Each row of the table is one of 12 crystals that contain oxygen, and the columns give the band gap, density and volume per atom. These numbers were not measured but calculated, with PBE+D3(BJ) in VASP.

```
crystal        structure  band gap (eV)  density (g/cm³)  volume per atom (Å³)
SrBi2O4             C2/m            2.4              7.5                  18.0
ZrHfNb2O8           Pmm2            0.0              7.5                  10.8
Sr2CaCu2Bi2O8     I4/mmm            0.0              6.8                  14.4
CdSnO2              Amm2            0.0              6.5                  16.7
MoO2            P6_3/mmc            0.7              6.2                  11.4
Al2SiPbO6          P-3m1            0.0              5.6                  11.5
SrGeO3            P6_3mc            3.1              5.1                  13.4
Nb2SbAsO8             Pm            2.4              4.7                  15.1
TiSb2H2O6          P-3m1            2.2              4.0                  14.6
AgSO3F              C2/m            2.7              3.9                  14.7
VOF3                P4_1            3.0              3.2                  12.8
Mg3H4O5            P-3m1            4.1              2.7                   8.2
```

There is a tendency in the table: where the density is higher, the band gap is usually smaller. It is a tendency, not a strict law, so some crystals may not follow it. SrBi2O4 does not follow this pattern. Its density of 7.5 g/cm³ is higher than the 5.6 g/cm³ of Al2SiPbO6, yet its band gap, 2.4 eV, is larger than that of Al2SiPbO6 (0.0 eV).